The table below lists 10 crystals of space group Fm-3m with their band gap, maximum zone-centre phonon frequency without LO shift and volume per atom, all calculated with PBEsol in Quantum ESPRESSO 7.5.

| crystal | band gap (eV) | max. phonon at Γ, no LO shift (cm⁻¹) | volume per atom (Å³) |
|---|---|---|---|
| Sr2OsH6 | 2.343 | 1888 | 11.93 |
| Sr2RuH6 | 2.129 | 1777 | 11.81 |
| Cs2AlAgH6 | 0.000 | 1164 | 14.00 |
| TiSnPb2O6 | 2.595 | 801 | 12.76 |
| Ag2SiF6 | 2.176 | 708 | 12.44 |
| Rb2PdF6 | 2.236 | 590 | 17.42 |
| Ba2MgWS6 | 0.000 | 451 | 22.53 |
| Cs2GeCl6 | 2.160 | 296 | 29.51 |
| Cs2NaLaCl6 | 5.080 | 283 | 32.53 |
| Cs2PdI6 | 0.000 | 201 | 38.67 |

The extremes of the volume per atom are Cs2PdI6 at 38.67 Å³ and Sr2RuH6 at 11.81 Å³. There is a tendency for the volume per atom to be smaller where the maximum zone-centre phonon frequency without LO shift is higher. Compare Cs2AlAgH6 with Ag2SiF6: at 1164 cm⁻¹ against 708 cm⁻¹, the maximum zone-centre phonon frequency without LO shift of Cs2AlAgH6 is higher, while its volume per atom of 14.00 Å³ is larger than the 12.44 Å³ of Ag2SiF6. Of these crystals, 4 contain caesium. Their mean volume per atom is 28.68 Å³, while the others have a mean of 14.82 Å³. Band gaps from PBEsol usually fall short of the measured ones. Not all of these crystals are necessarily possible to make, and calculations like these cannot decide that. Some exist only on paper.